For 8 crystals that contain tin, the table reports density and formation energy as obtained from calculations with rVV10. These calculations were carried out in VASP. The mean atomic mass is included for reference. It is obtained from the formula rather than computed.

```
crystal       structure  density (g/cm³)  mean atomic mass (u)  formation energy (eV/atom)
Si2SnO6              C2             3.57                  30.1                     -2.3866
Ca2TiSnO6          P4mm             4.17                  34.3                     -2.8074
ZnSnS2               Pm             3.97                  62.1                     -0.5962
WSnS4              P3m1             5.61                  71.8                     -0.4567
BaSnO2             P4mm             6.20                  72.0                     -2.0739
Sn2SeS           Pmn2_1             5.26                  87.1                     -0.5336
Ge2Sn4Te3Se3       P2/m             5.78                 103.3                     -0.2923
SnSb2Te4           R-3m             6.04                 124.7                     -0.1789
```

Across the table, the formation energy is highest for SnSb2Te4 and lowest for Ca2TiSnO6. The two values are -0.1789 eV/atom and -2.8074 eV/atom. The data show a tendency for the formation energy and the mean atomic mass to move together. A crystal with a higher formation energy mostly has a higher mean atomic mass. One exception concerns Si2SnO6 and Ca2TiSnO6. Of the two, Si2SnO6 has the higher formation energy, at -2.3866 eV/atom compared with -2.8074 eV/atom. Its mean atomic mass of 30.1 u is nevertheless lower than the 34.3 u found for Ca2TiSnO6. Crystals that contain oxygen number 3 in this table. Their mean formation energy is -2.4226 eV/atom, compared with -0.4115 eV/atom for the others.